Results for crystals of space group C2/m that contain rhodium, longitudinal speed of sound, Young's modulus, transverse speed of sound and minimum optical phonon frequency

The table below gives the longitudinal speed of sound, Young's modulus, transverse speed of sound and minimum optical phonon frequency of 9 crystals of space group C2/m that contain rhodium, all calculated with PET-OMat-S in UPET 0.3.1.

| crystal | longitudinal speed of sound (km/s) | Young's modulus (GPa) | transverse speed of sound (km/s) | min. optical phonon at Γ (cm⁻¹) |
|---|---|---|---|---|
| MnRhSb6 | 4.030 | 101.8 | 2.42 | 60.5 |
| Co2Rh | 4.754 | 212.1 | 2.99 | 74.1 |
| Al2PtRh | 4.855 | 146.8 | 2.35 | 99.0 |
| Co7Rh | 5.482 | 224.3 | 3.06 | 103.3 |
| Co2RhRu | 5.667 | 298.9 | 3.38 | 126.2 |
| Al2NiRh | 5.670 | 132.0 | 2.71 | 144.2 |
| Al3Rh2Ir | 5.784 | 243.9 | 3.10 | 111.9 |
| Al2CoRh | 5.927 | 165.8 | 3.06 | 139.3 |
| Rh2Ru5 | 6.467 | 426.1 | 3.75 | 126.9 |

The minimum optical phonon frequency is highest for Al2NiRh (144.2 cm⁻¹) and lowest for MnRhSb6 (60.5 cm⁻¹). In most cases, the crystal with the higher longitudinal speed of sound also has the higher minimum optical phonon frequency. Rh2Ru5 and Al2NiRh go against this. The longitudinal speed of sound of Rh2Ru5 is higher (6.467 km/s against 5.670 km/s), but its minimum optical phonon frequency is lower (126.9 cm⁻¹ against 144.2 cm⁻¹). Of the crystals, 4 contain aluminium. Their mean minimum optical phonon frequency is 123.6 cm⁻¹, that of the others 98.2 cm⁻¹.